The 11 crystals of space group Immm that contain carbon in the table below are compared by their density, transverse speed of sound and lattice parameter b. Every entry is a calculated value, obtained with MACE-MPA-0 as implemented in MACE 0.3.16.

```
crystal    density (g/cm³)  transverse speed of sound (km/s)  b (Å)
HfTa4C5              14.04                              4.00  4.496
Hf3CN2               13.44                              3.68  4.543
Ta2CrC3              12.01                              3.53  4.371
Hf4TiC5              11.20                              4.19  4.607
Zr2Hf3CN4            10.89                              3.81  4.571
Ta2Nb3C5             10.26                              4.37  4.492
TaNb2C3               9.82                              4.44  4.495
Hf3Ti2C5              9.78                              4.39  4.557
Nb2VCN2               7.39                              3.95  4.350
Ti4VCN4               5.47                              5.86  4.213
Ti3CN2                5.25                              6.26  4.254
```

The spread in density is bounded by Ti3CN2, at 5.25 g/cm³, and HfTa4C5, at 14.04 g/cm³. Where the transverse speed of sound is higher, the density is generally lower. The tendency does not hold everywhere. For Ta2Nb3C5, the transverse speed of sound is 4.37 km/s, above the 3.95 km/s of Nb2VCN2, but the density of Ta2Nb3C5, 10.26 g/cm³, is higher than that of Nb2VCN2, 7.39 g/cm³.